### Results for lead-doped crystals: density of states near the Fermi level, substitution energy and change in volume per atom

Each of the 15 lead-doped crystals in the table was calculated with r2SCAN+rVV10 in the unnamed code, and the rows give the resulting density of states near the Fermi level, substitution energy and change in volume per atom.

| crystal | crystal structure | defect | DOS within 0.4 eV of the Fermi level (states/eV per atom) | substitution energy (eV) | change in volume (%) |
|---|---|---|---|---|---|
| Cr2WP3 | P-6m2 | Pb-doped, cell of 24 atoms | 0.5 | 6.075 | 7.3 |
| VO2 | P4_2/mnm | Pb-doped, cell of 24 atoms | 0.3 | 5.565 | 5.3 |
| TiSe2 | CdI2 type | Pb-doped, cell of 27 atoms | 0.3 | 4.288 | 3.7 |
| MoP | WC type | Pb-doped, cell of 36 atoms | 0.4 | 6.135 | 3.4 |
| MnAl12 | Im-3 | Pb-doped, cell of 26 atoms | 0.3 | 1.593 | 3.3 |
| Al7Cu | P2/m | Pb-doped, cell of 32 atoms | 0.4 | 1.739 | 3.1 |
| Zr2NbMoN4 | Pmm2 | Pb-doped, cell of 32 atoms | 0.3 | 4.332 | 2.8 |
| AlRu | CsCl type | Pb-doped, cell of 32 atoms | 0.6 | 2.149 | 2.5 |
| Rh | fcc | Pb-doped, cell of 27 atoms | 1.4 | 0.877 | 2.2 |
| Ti5Ga4 | P6_3/mcm | Pb-doped, cell of 36 atoms | 0.9 | 0.699 | 1.9 |
| Ta2Si | I4/mcm | Pb-doped, cell of 24 atoms | 0.5 | 3.878 | 1.6 |
| In4Te3 | R-3m | Pb-doped, cell of 28 atoms | 0.4 | −0.145 | 1.3 |
| SnO | P4/nmm | Pb-doped, cell of 32 atoms | 0.0 | 0.176 | 1.2 |
| CaAl2 | cubic Laves | Pb-doped, cell of 48 atoms | 0.4 | 0.223 | 1.1 |
| Ag6Au7 | R-3m | Pb-doped, cell of 52 atoms | 0.3 | −0.005 | 1.0 |

No crystal here exceeds Pb-doped MoP in substitution energy, which reaches 6.135 eV, and none falls below Pb-doped In4Te3, which comes to −0.145 eV. Crystals with a larger change in volume per atom tend to have a higher substitution energy as well. The tendency does not hold for Pb-doped MnAl12 compared with Pb-doped Ta2Si. With 3.3 % its change in volume per atom is larger than the 1.6 % of Pb-doped Ta2Si, while its substitution energy of 1.593 eV is lower than 3.878 eV.

Each defect is taken as neutral, and any atom added or removed is exchanged with the pure element.